## Crystals that contain carbon and their density, formation energy and mean nearest-neighbour distance

For 8 crystals that contain carbon, we compute the density, formation energy and mean nearest-neighbour distance with rev-vdW-DF2, using VASP 6.6.1, and collect the results in the table below. The column for mean atomic mass needs no calculation, since the formula alone determines it.

```
crystal      structure  density (g/cm³)  formation energy (eV/atom)  mean nearest-neighbour distance (Å)  mean atomic mass (u)
CO2               R-3c             1.72                      -1.373                                1.174                    15
Si3Ge2C5           R3m             4.00                       0.460                                1.815                    29
Si5GeSnC5         P3m1             4.17                      -0.103                                1.970                    33
VSi2SnC2          P3m1             4.98                       0.230                                2.052                    42
Si4Ge2SnC3         R3m             4.59                       0.099                                2.101                    41
TiWCN              R3m            10.64                      -0.790                                2.127                    64
HfGeSnC            R3m             7.59                       0.189                                2.320                    95
Ge3Sn3Pb5C5       P3m1             7.78                       0.930                                2.393                   104
```

The mean nearest-neighbour distance and the mean atomic mass mostly rise together: a larger mean nearest-neighbour distance usually comes with a higher mean atomic mass. The trend breaks for Si4Ge2SnC3 and VSi2SnC2. Although the mean nearest-neighbour distance of Si4Ge2SnC3 is larger (2.101 Å, compared with 2.052 Å for VSi2SnC2), the mean atomic mass of Si4Ge2SnC3 is lower (41 u, compared with 42 u). At 2.393 Å, the mean nearest-neighbour distance of Ge3Sn3Pb5C5 is the largest mean nearest-neighbour distance in the table. The smallest mean nearest-neighbour distance belongs to CO2, with 1.174 Å.